### Computed distance to the site's neighbours, change in volume per atom and maximum gap near the Fermi level of point defects in crystals that contain barium

The table below lists the distance to the site's neighbours, change in volume per atom and maximum gap near the Fermi level of 7 point defects in crystals that contain barium, calculated with PBE in GPAW.

```
crystal       crystal structure                      defect  mean distance to neighbours (Å)  change in volume (%)  max. gap near the Fermi level (eV)
BaNa2Si4                   Ima2  Ca-doped, cell of 28 atoms                            3.559                  −1.1                                 0.6
BaHfFe2O6                    R3  Co-doped, cell of 30 atoms                            2.096                  −0.5                                 0.3
BaCa2AsP                   P4mm   S-doped, cell of 30 atoms                            2.849                   0.0                                 1.6
Ba2NaLiAs2                P-62m  Sb-doped, cell of 36 atoms                            3.416                   1.5                                 0.7
BaSrLi2H6                P4/mmm                     16.7% O                            1.907                   1.6                                 2.1
BaSr2MgGe2O8              P-3m1   P-doped, cell of 28 atoms                            2.201                   4.4                                 2.2
BaSrTi2O6                   R3m                    8.33% Cl                            2.459                   5.3                                 1.8
```

The change in volume per atom ranged from −1.1 % for Ca-doped BaNa2Si4 to 5.3 % for BaSrTi2O6 with 8.33% Cl. In most cases, the crystals with the larger maximum gap near the Fermi level also showed the larger change in volume per atom. Against the tendency, Ca-doped BaNa2Si4 shows a larger maximum gap near the Fermi level than Co-doped BaHfFe2O6 (0.6 eV vs. 0.3 eV), while its change in volume per atom is smaller (−1.1 % vs. −0.5 %). The mean change in volume per atom was 3.8 % among the 3 crystals that contain strontium and 0.0 % among the rest.